Crystals that contain selenium: elastic constant C13, Debye temperature and elastic constant C33

For 12 crystals that contain selenium we calculated the elastic constant C13, Debye temperature and elastic constant C33 with Stillinger-Weber, using LAMMPS, and the results are collected in the following table.

```
crystal     structure  C13 (GPa)  elastic Debye temperature (K)  C33 (GPa)
CdSe         wurtzite       29.6                         255.27     101.28
ZnCd3Te3Se        R3m       29.9                         206.91      79.61
Cd6TeSe4S        P3m1       29.9                         247.59      99.00
Cd6SeS5          P3m1       30.1                         316.14     119.11
Hg5Te4Se        I-4m2       36.5                         142.58      58.80
Hg5Te3Se2       I-4m2       37.9                         147.27      61.28
HgCdSe2         P-4m2       39.7                         205.34      78.27
ZnSe         wurtzite       42.4                         266.52     103.14
ZnCdSe2         I-42d       45.5                         263.97      96.41
Hg3SeS2         I-4m2       51.1                         188.78      84.11
Zn5CdSe2S4       P3m1       56.2                         322.25     138.40
Zn3Se2S         I-4m2       61.0                         306.32     113.61
```

Crystals with a higher elastic constant C33 mostly have a higher Debye temperature as well. CdSe and ZnCdSe2 go against this. Although CdSe has the higher elastic constant C33 of the two, 101.28 GPa against 96.41 GPa, its Debye temperature is lower, 255.27 K against 263.97 K. The mean Debye temperature is 170.99 K for the 4 crystals that contain mercury and 273.12 K for those that do not.